For this part of the report, 8 crystals of the CsCl type were calculated with LAK in VASP, and their lattice parameter a and product of resistivity and mean free path are given in the table. The mean atomic mass in the table was not a result of the calculations but followed directly from the formula of each crystal.

| crystal | mean atomic mass (u) | a (Å) | resistivity × mean free path (×10⁻¹⁶ Ω m²) |
|---|---|---|---|
| TiFe | 52 | 2.9861 | 27.89 |
| AlCo | 43 | 2.8476 | 22.99 |
| VRe | 119 | 3.0514 | 12.97 |
| VMo | 73 | 3.1032 | 6.53 |
| VW | 117 | 3.0966 | 5.78 |
| AlCu | 45 | 2.9848 | 10.19 |
| OsSi | 109 | 2.9457 | 16.31 |
| RuSi | 65 | 2.9300 | 16.61 |

TiFe came out with the largest product of resistivity and mean free path, 27.89 ×10⁻¹⁶ Ω m², and VW with the smallest product of resistivity and mean free path, 5.78 ×10⁻¹⁶ Ω m². When the crystals were compared, those with a larger lattice parameter a mostly had a smaller product of resistivity and mean free path. An exception to this was TiFe: its lattice parameter a (2.9861 Å) was larger than that of OsSi (2.9457 Å), but its product of resistivity and mean free path (27.89 ×10⁻¹⁶ Ω m²) was larger than that of OsSi (16.31 ×10⁻¹⁶ Ω m²). Although the lattice parameter a of TiFe (2.9861 Å) was very close to that of AlCu (2.9848 Å), the product of resistivity and mean free path was clearly different: 27.89 ×10⁻¹⁶ Ω m² for TiFe and 10.19 ×10⁻¹⁶ Ω m² for AlCu.